### Calculated band gaps for crystals that contain oxygen

For 7 crystals that contain oxygen, the band gaps given here were computed with PBE0@PBE, using GPAW 26.7.0. Before these calculations, each structure was relaxed with rev-vdW-DF2. The mean atomic mass needs no calculation of this kind, since it is fixed by the formula of each crystal.

| crystal | mean atomic mass (u) | band gap (eV) |
|---|---|---|
| HgWTeO6 (P-42_1m) | 68 | 4.64 |
| Tl3As5O9 (P31m) | 67 | 4.56 |
| MoO3 (P2_1/m) | 36 | 4.04 |
| Pb3TeO6 (P2_1/m) | 85 | 2.93 |
| WSi2GeO8 (I-42m) | 37 | 2.75 |
| MgSnO2 (Cm) | 44 | 2.75 |
| WBr2O2 (Pmma) | 75 | 2.48 |

The band gap ranges from 2.48 eV for WBr2O2 to 4.64 eV for HgWTeO6. Within this table there is no discernible connection between the band gap and the mean atomic mass.